# Calculated band gap and volume per atom of crystals of space group Cm

For 9 crystals of space group Cm, the band gap and volume per atom were calculated with VASP 6.6.1 at the r2SCAN+D3(BJ) level and are given in the table.

| crystal | band gap (eV) | volume per atom (Å³) |
|---|---|---|
| Al3B3SbN5 | 0.000 | 14.587 |
| TaNbW2S8 | 0.000 | 18.681 |
| NbMoSe4 | 0.000 | 20.985 |
| Sb4Te4SeS | 0.520 | 30.129 |
| Hf2SnSe4S2 | 0.758 | 24.749 |
| W2TeSe2S | 0.955 | 21.235 |
| W2Mo2Se5S3 | 0.963 | 19.505 |
| Zr2SeS3 | 1.012 | 23.471 |
| W2SeS3 | 1.107 | 18.635 |

Comparing the volume per atom with the band gap for these crystals gives no clear relation.